The table lists the density of states near the Fermi level and maximum atomic spin moment of 6 point defects in crystals that contain phosphorus, calculated with PBEsol in VASP.

\begin{tabular}{lrrrr}
\hline
crystal & crystal structure & defect & DOS within 0.4 eV of the Fermi level (states/eV per atom) & max. spin moment of an atom (μB) \\
\hline
Ru2P & antifluorite & Fe-doped, cell of 24 atoms & 1.055 & 2.2 \\
Fe2P & P-62m & 16.7\% Ni & 0.815 & 2.0 \\
Mn3Ni3AsP2 & P-6 & 16.7\% Bi & 0.688 & 2.6 \\
LiFeP & P4/nmm & P vacancy, cell of 23 atoms & 0.539 & 1.6 \\
Li2Fe2AsP & P4mm & As vacancy, cell of 23 atoms & 0.538 & 1.8 \\
SrRuP2O8 & C2/m & As-doped, cell of 36 atoms & 0.236 & 1.4 \\
\hline
\end{tabular}

In general, a higher density of states near the Fermi level went together with a larger maximum atomic spin moment, although not in every case. Against this tendency, the density of states near the Fermi level of Fe-doped Ru2P (1.055 states/eV per atom) exceeded that of Mn3Ni3AsP2 with 16.7% Bi (0.688 states/eV per atom), while the maximum atomic spin moment of Fe-doped Ru2P, at 2.2 μB, was smaller than that of Mn3Ni3AsP2 with 16.7% Bi, at 2.6 μB.